Calculations with PBEsol in GPAW 26.7.0 supply the maximum atomic spin moment and surface energy of 6 films that contain manganese, and these values make up the table below.

| crystal | crystal structure | film | max. spin moment of an atom (μB) | surface energy (J/m²) |
|---|---|---|---|---|
| MnSbS2Br(010) | C2/m | 5.7 Å | 4.228 | 0.56 |
| MnNi2Sn(110) | Heusler | 6.3 Å | 3.669 | 1.52 |
| MnNiSb(110) | half-Heusler | 10.3 Å | 3.668 | 1.45 |
| Mn2AlCu(110) | Pmmm | 6.4 Å | 3.139 | 1.92 |
| MnCoSi(010) | Pnma | 3.6 Å | 3.093 | 2.51 |
| Nb2MnCrP2(100) | Pmn2_1 | 3.5 Å | 0.803 | 2.69 |

The largest maximum atomic spin moment in the table belongs to MnSbS2Br(010) (4.228 μB), the smallest to Nb2MnCrP2(100) (0.803 μB). On the whole, crystals with a larger maximum atomic spin moment have a lower surface energy. Consider, as a counterexample, MnNi2Sn(110) and MnNiSb(110). The maximum atomic spin moment is 3.669 μB for MnNi2Sn(110) and 3.668 μB for MnNiSb(110), whereas the surface energy is 1.52 J/m² and 1.45 J/m², so the surface energy of MnNi2Sn(110) is higher despite its larger maximum atomic spin moment.